**The ionisation energy, band gap and electron affinity of films with (010) faces**

My calculations with HSE06@PBE in GPAW gave the ionisation energy, band gap and electron affinity of the 7 films with (010) faces shown in the table. Before these calculations, I had relaxed the crystal structures with r2SCAN.

```
crystal,crystal structure,film,ionisation energy (eV),band gap (eV),electron affinity (eV)
ZrHfO4(010),Pc,5.0 Å,8.4,5.23,3.13
Nb2O5(010),Pmmn,12.9 Å,7.0,3.32,3.70
ZrGeO4(010),Cmmm,13.4 Å,8.7,3.11,5.55
AlIn2P3(010),Cc,3.5 Å,6.0,2.92,3.09
Ga3As2P(010),Imm2,17.8 Å,5.3,1.54,3.81
ZnSnAsP(010),Cc,12.2 Å,5.4,1.15,4.23
AlIn2Sb3(010),Imm2,6.8 Å,5.0,0.74,4.23
```

As far as I can see, the ionisation energy tends to be higher where the band gap is larger, with some exceptions. I noticed at least one case that does not fit. With 5.23 eV, the band gap of ZrHfO4(010) is larger than the 3.11 eV of ZrGeO4(010), but the ionisation energy of ZrHfO4(010) is lower, at 8.4 eV against 8.7 eV.

Averaged over the 3 crystals that contain oxygen, the band gap is 3.89 eV. For the remaining crystals the average is 1.59 eV. At the top of the range for band gap is ZrHfO4(010) with 5.23 eV, and at the bottom is AlIn2Sb3(010) with 0.74 eV.